The table below lists the Poisson's ratio, elastic constant C11 and density of 7 crystals that contain lithium, calculated with r2SCAN in VASP.

| crystal | structure | Poisson's ratio | C11 (GPa) | density (g/cm³) |
|---|---|---|---|---|
| LiH | rock salt | 0.07 | 90.25 | 0.8 |
| Li6BiAs | P4/mmm | 0.18 | 89.82 | 4.1 |
| LiF | rock salt | 0.20 | 162.73 | 2.7 |
| Li3Ge | Fm-3m | 0.21 | 48.15 | 2.6 |
| Li3Pb | Fm-3m | 0.23 | 36.22 | 5.1 |
| LiCl | rock salt | 0.23 | 64.60 | 2.1 |
| LiBr | rock salt | 0.24 | 46.06 | 3.6 |

LiF tops the table for elastic constant C11 with 162.73 GPa, while Li3Pb comes last with 36.22 GPa. The elastic constant C11 and the Poisson's ratio broadly move in opposite directions: crystals with a higher elastic constant C11 mostly show a lower Poisson's ratio.

For LiF and LiH the pattern is reversed: LiF has the higher elastic constant C11 (162.73 GPa vs 90.25 GPa) but the higher Poisson's ratio (0.20 vs 0.07). In the series LiF 162.73 GPa, LiCl 64.60 GPa, LiBr 46.06 GPa, where only one element changes down a group, the elastic constant C11 falls at every step.